For 9 crystals that contain oxygen, the transverse speed of sound, Poisson's ratio, band gap and shear modulus were calculated with PBEsol in VASP 6.6.1. The results are listed in the table below.

```
crystal,structure,transverse speed of sound (km/s),Poisson's ratio,band gap (eV),shear modulus (GPa)
In3Cu5O4,C2,1.009,0.4078,0.00,6.3
TiSiO4,F-43m,3.695,0.3969,4.09,25.7
Ag2O,CdI2 type,1.753,0.3931,0.00,28.8
IrWO4,Cmmm,2.888,0.3574,0.00,92.0
Ca2ZnWO6,Fm-3m,2.973,0.3515,2.63,51.9
AlInO3,R-3,3.908,0.3009,2.58,91.2
WO3,P4/nmm,3.806,0.2731,0.53,100.1
Mg2ZnO3,P2_1/m,4.627,0.2501,3.01,101.3
BaLi2Ta2O7,I4/mmm,3.367,0.2161,2.15,81.7
```

In most of the table, where the band gap is larger, the transverse speed of sound is higher as well. Compare Ca2ZnWO6 (band gap 2.63 eV, transverse speed of sound 2.973 km/s) with WO3 (band gap 0.53 eV, transverse speed of sound 3.806 km/s). The band gap is larger for Ca2ZnWO6, but the transverse speed of sound is lower, contrary to the tendency.